## Results for crystals of space group Immm: density, volume per atom, Fermi velocity and formation energy

Here the calculated density, volume per atom, Fermi velocity and formation energy are shown for 7 crystals of space group Immm. The values come from HSE06 calculations carried out in the unnamed plane-wave code.

```
crystal  density (g/cm³)  volume per atom (Å³)  mean Fermi velocity (×10⁵ m/s)  formation energy (eV/atom)
NbCu2              8.750                  13.9                            5.30                        0.16
TiMo3              9.034                  15.4                            6.17                       -0.12
TaCu2             12.233                  13.9                            6.26                        0.20
VPt2              17.160                  14.2                            6.58                       -0.64
WMo3              12.620                  15.5                            8.25                        0.00
VMo3               9.521                  14.8                            8.28                       -0.12
NbMo3              9.923                  15.9                            8.73                       -0.10
```

Taken together, the 4 crystals in the table that contain molybdenum have a mean volume per atom of 15.4 Å³. For the other crystals, the mean is 14.0 Å³. The Fermi velocity mostly follows the volume per atom, so that a larger volume per atom tends to come with a higher Fermi velocity. VPt2 and TiMo3 are one counterexample. The volume per atom of TiMo3 (15.4 Å³) is larger than that of VPt2 (14.2 Å³), but the Fermi velocity of TiMo3 (6.17 ×10⁵ m/s) is lower than that of VPt2 (6.58 ×10⁵ m/s).